Crystals that contain platinum: volume per atom and density of states near the Fermi level

We calculated the volume per atom and density of states near the Fermi level for 11 crystals that contain platinum, using rev-vdW-DF2 in Quantum ESPRESSO, and collected the results in the table that follows.

| crystal | structure | volume per atom (Å³) | DOS within 0.2 eV of the Fermi level (states/eV per atom) |
|---|---|---|---|
| PtTeO | P3m1 | 16.619 | 0.10 |
| TiPt2Se3S3 | P3m1 | 20.061 | 0.17 |
| PdPtS4 | P2/m | 17.568 | 0.22 |
| TaPtSnS6 | P3m1 | 20.495 | 0.24 |
| Pt2Te2SeS | Pm | 21.878 | 0.32 |
| PtMoTe2Se2 | P-6m2 | 23.035 | 0.38 |
| NbPtSe2S2 | P3m1 | 20.501 | 0.43 |
| Pt2Bi2Te5 | P-3m1 | 27.533 | 0.52 |
| PdPtTe2 | R3m | 23.101 | 0.52 |
| TaPtSe4 | P2/m | 22.669 | 0.55 |
| PtSbTe3 | R-3m | 27.393 | 0.55 |

There is a tendency here: where the volume per atom is larger, the density of states near the Fermi level is usually higher too. An exception is Pt2Bi2Te5: its volume per atom is larger than that of TaPtSe4 (27.533 Å³ against 22.669 Å³), yet its density of states near the Fermi level is lower (0.52 states/eV per atom against 0.55 states/eV per atom). The 5 crystals that contain sulfur have a mean volume per atom of 20.101 Å³, while the others average 23.392 Å³. The volume per atom of TaPtSnS6 is 20.495 Å³ and that of NbPtSe2S2 is 20.501 Å³, about the same. Their densities of states near the Fermi level, though, come out quite different: 0.24 states/eV per atom and 0.43 states/eV per atom. If you run down the column, Pt2Bi2Te5 has the largest volume per atom at 27.533 Å³, and PtTeO has the smallest at 16.619 Å³.